## On the Fermi velocities of crystals of space group I4/mmm

The table below lists the Fermi velocities of 14 crystals of space group I4/mmm, which I calculated with WC in FLEUR MaX-R8.1. Before these calculations, the structures had been relaxed with another method, namely PBE. The mean atomic mass in the table is not a result of the calculations. It follows directly from the formula.

```
crystal  mean Fermi velocity (×10⁵ m/s)  mean atomic mass (u)
Ni2Cu                             2.196                    60
CuIr2                             3.596                   149
Al3Mo                             3.006                    44
TiAl3                             4.534                    32
Mn2Ni                             2.459                    56
TiAl2Rh                           2.229                    51
Ti2Ag                             3.300                    68
CuPt2                             3.499                   151
Co2NiCu                           2.599                    60
MnNi2                             2.738                    57
Ni2Mo                             1.817                    71
FeNi3                             2.352                    58
NiCu2                             4.374                    62
Fe2Ni                             3.551                    57
```

If there is a connection between Fermi velocity and mean atomic mass in these crystals, the table does not show it clearly. The Fermi velocity ranges from 1.817 ×10⁵ m/s for Ni2Mo up to 4.534 ×10⁵ m/s for TiAl3. A near match in Fermi velocity, 3.596 ×10⁵ m/s for CuIr2 and 3.551 ×10⁵ m/s for Fe2Ni, does not carry over to the mean atomic mass, which is 149 u and 57 u.